The table below gives the lattice thermal conductivity at 300 K and maximum zone-centre phonon frequency without LO shift of 7 crystals of two elements. All values were calculated with PBEsol in the unnamed plane-wave code.

| crystal | lattice thermal conductivity at 300 K (W/(m K)) | max. phonon at Γ, no LO shift (cm⁻¹) |
|---|---|---|
| CO2 (P4_12_12) | 44.7 | 1245.8 |
| InAs (zinc blende) | 24.7 | 209.2 |
| Ga2O3 (C2/m) | 16.2 | 734.4 |
| CdS (R3m) | 11.9 | 294.7 |
| ZrO2 (Pca2_1) | 9.1 | 711.3 |
| TiO2 (Pbcn) | 7.1 | 805.9 |
| Ta2O5 (Pbam) | 3.3 | 1008.3 |

The highest maximum zone-centre phonon frequency without LO shift in the table belongs to CO2, at 1245.8 cm⁻¹. The lowest belongs to InAs, at 209.2 cm⁻¹. Sorting the crystals by lattice thermal conductivity at 300 K does not bring the maximum zone-centre phonon frequency without LO shift into any recognisable order.